For 11 crystals that contain nitrogen, the table gives the maximum zone-centre phonon frequency without LO shift, Fermi velocity and density of states near the Fermi level as calculated with LDA in CP2K. Unlike the other columns, the mean atomic mass follows directly from the formula.

```
crystal  structure  max. phonon at Γ, no LO shift (cm⁻¹)  mean Fermi velocity (×10⁵ m/s)  mean atomic mass (u)  DOS within 0.2 eV of the Fermi level (states/eV per atom)
GaBPN        P-6m2                                   987                           3.438                    31                                                       0.21
InBAsN         R3m                                   966                           9.984                    54                                                       0.03
ZrTi2N        Cmmm                                   667                           3.705                    50                                                       0.45
Ni2BrN       P-4m2                                   620                           2.347                    53                                                       0.68
ZrMoN2       P-6m2                                   570                           2.655                    54                                                       0.58
MoN        WC type                                   528                           6.493                    55                                                       0.52
ZrN      rock salt                                   515                          10.641                    53                                                       0.32
In2AsN        P3m1                                   490                           3.905                    80                                                       0.19
In2SbN        P3m1                                   473                           4.847                    91                                                       0.37
CrN      rock salt                                   322                           2.626                    33                                                       1.10
LaN2      fluorite                                   298                           3.339                    56                                                       1.33
```

The Fermi velocity ranges from 2.347 ×10⁵ m/s for Ni2BrN to 10.641 ×10⁵ m/s for ZrN. In general, the Fermi velocity is lower for crystals whose density of states near the Fermi level is higher. One exception is MoN, whose density of states near the Fermi level (0.52 states/eV per atom) is higher than that of GaBPN (0.21 states/eV per atom) while its Fermi velocity (6.493 ×10⁵ m/s) is higher than that of GaBPN (3.438 ×10⁵ m/s).